The following table gives the density, formation energy and lattice parameter a of 11 crystals with the spinel structure, as calculated with PBEsol in VASP 6.6.1. The mean atomic mass required no calculation of the crystal and was obtained from the formula alone.

| crystal | density (g/cm³) | mean atomic mass (u) | formation energy (eV/atom) | a (Å) |
|---|---|---|---|---|
| Cu2WO4 | 7.9 | 53.56 | −1.23 | 8.586 |
| FeNi2Se4 | 7.0 | 69.87 | −0.30 | 9.778 |
| Pd2SiO4 | 6.7 | 43.56 | −1.04 | 8.472 |
| Fe2CuO4 | 6.1 | 34.18 | −1.18 | 8.054 |
| ZnFe2O4 | 5.6 | 34.44 | −1.27 | 8.325 |
| Sc2ZnSe4 | 4.8 | 67.31 | −1.40 | 10.909 |
| La2CdS4 | 4.4 | 74.07 | −1.63 | 11.612 |
| Rb2MoO4 | 4.1 | 47.27 | −2.11 | 10.264 |
| Y2CdS4 | 4.0 | 59.78 | −1.70 | 11.136 |
| Sc2CdS4 | 3.6 | 47.22 | −1.59 | 10.679 |
| K2MoO4 | 3.3 | 34.02 | −2.13 | 9.899 |

The largest lattice parameter a in the table was found for La2CdS4 (11.612 Å), the smallest for Fe2CuO4 (8.054 Å). A tendency was apparent for the mean atomic mass to be higher in crystals whose lattice parameter a was larger. A comparison of Sc2CdS4 and FeNi2Se4 gave a contrary result: Sc2CdS4 had a larger lattice parameter a (10.679 Å, against 9.778 Å for FeNi2Se4), but its mean atomic mass was lower (47.22 u, against 69.87 u). Another exception involved K2MoO4 and Pd2SiO4. Although K2MoO4 had the larger lattice parameter a, at 9.899 Å against 8.472 Å for Pd2SiO4, its mean atomic mass of 34.02 u was lower than the 43.56 u found for Pd2SiO4. For the rest of the table the mean lattice parameter a was 10.823 Å, whereas for the 6 crystals that contain oxygen it was 8.933 Å. The lattice parameter a increased steadily down the group in the series Sc2CdS4 10.679 Å, Y2CdS4 11.136 Å, La2CdS4 11.612 Å. The lattice parameter a was almost equal for FeNi2Se4 (9.778 Å) and K2MoO4 (9.899 Å), whereas the mean atomic mass was 69.87 u for the former and 34.02 u for the latter.